This table holds calculated density and bulk modulus for 18 crystals that contain platinum. I ran the calculations in UPET 0.3.1 at the PET-MAD-S 1.6+D3(BJ) level.

```json
[
  {"crystal": "TiPtSe2S2", "structure": "Cm", "density (g/cm³)": 6.32, "bulk modulus (GPa)": 41},
  {"crystal": "Ti3Pt3SiGe2", "structure": "C222", "density (g/cm³)": 9.77, "bulk modulus (GPa)": 170},
  {"crystal": "TiPtS4", "structure": "P2/m", "density (g/cm³)": 5.40, "bulk modulus (GPa)": 39},
  {"crystal": "PdPtTe4", "structure": "P2_1/c", "density (g/cm³)": 9.19, "bulk modulus (GPa)": 77},
  {"crystal": "Rb4PdPtC4", "structure": "C2/m", "density (g/cm³)": 4.51, "bulk modulus (GPa)": 40},
  {"crystal": "ZrPtSn2Se8", "structure": "P2/m", "density (g/cm³)": 6.36, "bulk modulus (GPa)": 34},
  {"crystal": "Rb4TiPtCl12", "structure": "P-3m1", "density (g/cm³)": 3.50, "bulk modulus (GPa)": 17},
  {"crystal": "PtSnS4", "structure": "P2/m", "density (g/cm³)": 5.91, "bulk modulus (GPa)": 46},
  {"crystal": "ZrHfPt2Se8", "structure": "C2/m", "density (g/cm³)": 7.70, "bulk modulus (GPa)": 37},
  {"crystal": "Rb4TiPtBr12", "structure": "P-3m1", "density (g/cm³)": 4.55, "bulk modulus (GPa)": 15},
  {"crystal": "Ti2PdPtSiGe", "structure": "Pmm2", "density (g/cm³)": 8.21, "bulk modulus (GPa)": 155},
  {"crystal": "PtSnSe2S2", "structure": "C2/m", "density (g/cm³)": 6.47, "bulk modulus (GPa)": 42},
  {"crystal": "Ti2PdPtSiGe", "structure": "P-4m2", "density (g/cm³)": 8.21, "bulk modulus (GPa)": 159},
  {"crystal": "Ti3Pt3SiGe2", "structure": "C222_1", "density (g/cm³)": 9.77, "bulk modulus (GPa)": 169},
  {"crystal": "PtSnS4", "structure": "C2/m", "density (g/cm³)": 5.87, "bulk modulus (GPa)": 45},
  {"crystal": "PtSn3Se2S6", "structure": "Cm", "density (g/cm³)": 5.53, "bulk modulus (GPa)": 42},
  {"crystal": "Hf4PtSe2S8", "structure": "Cm", "density (g/cm³)": 6.55, "bulk modulus (GPa)": 34},
  {"crystal": "PtSn3S8", "structure": "P-3m1", "density (g/cm³)": 5.15, "bulk modulus (GPa)": 43}
]
```

As a rule, the bulk modulus and the density rise together in this table, though not in every case. The tendency does not hold for PtSn3S8 and Hf4PtSe2S8. The bulk modulus of PtSn3S8 is higher (43 GPa against 34 GPa), but its density (5.15 g/cm³) is lower than that of Hf4PtSe2S8 (6.55 g/cm³).